We calculate the formation energy and mean nearest-neighbour distance of 9 crystals of three elements with LDA, using GPAW, and collect the results in the table below.

| crystal | structure | formation energy (eV/atom) | mean nearest-neighbour distance (Å) |
|---|---|---|---|
| Al5Ni4Cu | P4/m | -0.62 | 2.456 |
| V6PN2 | P312 | -0.86 | 1.999 |
| Cs4Ba3Na5 | Amm2 | 0.09 | 3.959 |
| CeIr3B | Pm-3m | -0.48 | 2.268 |
| YPtBi | half-Heusler | -1.10 | 2.851 |
| GaAlSb2 | R3m | -0.14 | 2.625 |
| IrMoSi | half-Heusler | -0.28 | 2.496 |
| TaNbN2 | P2/m | -1.38 | 2.143 |
| GaAl3N4 | P3m1 | -1.44 | 1.892 |

Cs4Ba3Na5 has the largest mean nearest-neighbour distance in the table, 3.959 Å, and GaAl3N4 has the smallest, 1.892 Å. You can see a tendency for the mean nearest-neighbour distance to be larger where the formation energy is higher. The tendency breaks for CeIr3B and YPtBi. With -0.48 eV/atom against -1.10 eV/atom, the formation energy of CeIr3B is higher, yet its mean nearest-neighbour distance (2.268 Å) is smaller than that of YPtBi (2.851 Å).